This table gives calculated values of the formation energy and volume per atom for 6 crystals of space group Fm-3m that contain boron. The calculations were carried out with MACE-MPA-0 in MACE.

\begin{tabular}{lrr}
\hline
crystal & formation energy (eV/atom) & volume per atom (Å³) \\
\hline
Mn2Co21B6 & -0.1696 & 9.83 \\
Ba2RuBO6 & -1.6738 & 11.87 \\
Co21Ni2B6 & -0.1320 & 9.79 \\
Fe2Co21B6 & -0.1739 & 9.81 \\
ZrB12 & -0.2364 & 7.83 \\
Co21Pt2B6 & -0.1581 & 10.08 \\
\hline
\end{tabular}

The largest volume per atom in the table belongs to Ba2RuBO6 (11.87 Å³), while ZrB12 has the smallest (7.83 Å³). Knowing the volume per atom of a crystal in this table does not allow a reliable guess at its formation energy.